This table holds calculated elastic constant C11 and elastic constant C33 for 14 crystals of space group R3m that contain tellurium. The calculations used PET-OMat-S and were run in UPET.

```
crystal       C11 (GPa)  C33 (GPa)
Zn8TeSe7           95.7     102.67
Zn5Te4Se           78.3      85.01
CdSiTeC            86.9      80.43
In2TeC             97.2      74.46
Cd2TeS             63.5      70.76
CrNiTe2            52.1      67.82
Zn2Hg6Te6SeS       61.0      66.38
Cd8Te3Se4S         62.9      66.13
MnCd4Te4Se         59.0      62.28
Hg5Te4Se           54.8      60.65
CaZnTeSe           50.5      59.47
HgCdTe2            55.8      58.36
CdPb4Te4Se         50.4      40.36
LiYTe2             32.4      21.13
```

At the top of the elastic constant C11 range is In2TeC with 97.2 GPa, and at the bottom is LiYTe2 with 32.4 GPa. Crystals with a higher elastic constant C33 mostly have a higher elastic constant C11 as well. CrNiTe2 does not follow this: its elastic constant C33 is higher than that of MnCd4Te4Se (67.82 GPa against 62.28 GPa), yet its elastic constant C11 is lower (52.1 GPa against 59.0 GPa).